Calculated values (PBE, VASP 6.6.1) of the basal-plane Drude plasma energy, basal-plane product of resistivity and mean free path and maximum atomic spin moment are listed for 12 crystals of two elements.

<table>
<tr><th>crystal</th><th>structure</th><th>basal-plane Drude plasma energy (eV)</th><th>basal-plane product of resistivity and mean free path (×10⁻¹⁶ Ω m²)</th><th>max. spin moment of an atom (μB)</th></tr>
<tr><td>NiRu</td><td>P3m1</td><td>5.883</td><td>5.4</td><td>0.25</td></tr>
<tr><td>NiPd</td><td>NiAs type</td><td>5.782</td><td>5.8</td><td>0.82</td></tr>
<tr><td>CoIr</td><td>NiAs type</td><td>6.380</td><td>5.8</td><td>1.53</td></tr>
<tr><td>CoCu</td><td>P3m1</td><td>6.718</td><td>7.0</td><td>1.65</td></tr>
<tr><td>AlCo3</td><td>P-6m2</td><td>5.111</td><td>7.9</td><td>1.65</td></tr>
<tr><td>AlCo3</td><td>P-3m1</td><td>5.221</td><td>6.8</td><td>1.69</td></tr>
<tr><td>CoRh</td><td>P3m1</td><td>6.306</td><td>5.3</td><td>1.72</td></tr>
<tr><td>CoPd</td><td>P4/mmm</td><td>6.536</td><td>6.5</td><td>1.91</td></tr>
<tr><td>VSe</td><td>NiAs type</td><td>2.117</td><td>38.3</td><td>1.99</td></tr>
<tr><td>FeMo</td><td>P4/nmm</td><td>5.315</td><td>7.7</td><td>2.17</td></tr>
<tr><td>FeCu</td><td>I4_1/amd</td><td>5.458</td><td>9.5</td><td>2.41</td></tr>
<tr><td>FeNi3</td><td>I4/mmm</td><td>5.426</td><td>8.4</td><td>2.83</td></tr>
</table>

In most cases, the crystal with the larger basal-plane product of resistivity and mean free path also has the larger maximum atomic spin moment. This does not hold for AlCo3 (P-6m2) and CoPd. The basal-plane product of resistivity and mean free path of AlCo3 (P-6m2), 7.9 ×10⁻¹⁶ Ω m², exceeds the 6.5 ×10⁻¹⁶ Ω m² of CoPd, but the maximum atomic spin moment of AlCo3 (P-6m2) is smaller: 1.65 μB against 1.91 μB. The tendency fails for NiPd and CoRh too: with 5.8 ×10⁻¹⁶ Ω m² against 5.3 ×10⁻¹⁶ Ω m², NiPd has the larger basal-plane product of resistivity and mean free path, but with 0.82 μB against 1.72 μB, its maximum atomic spin moment is smaller than that of CoRh.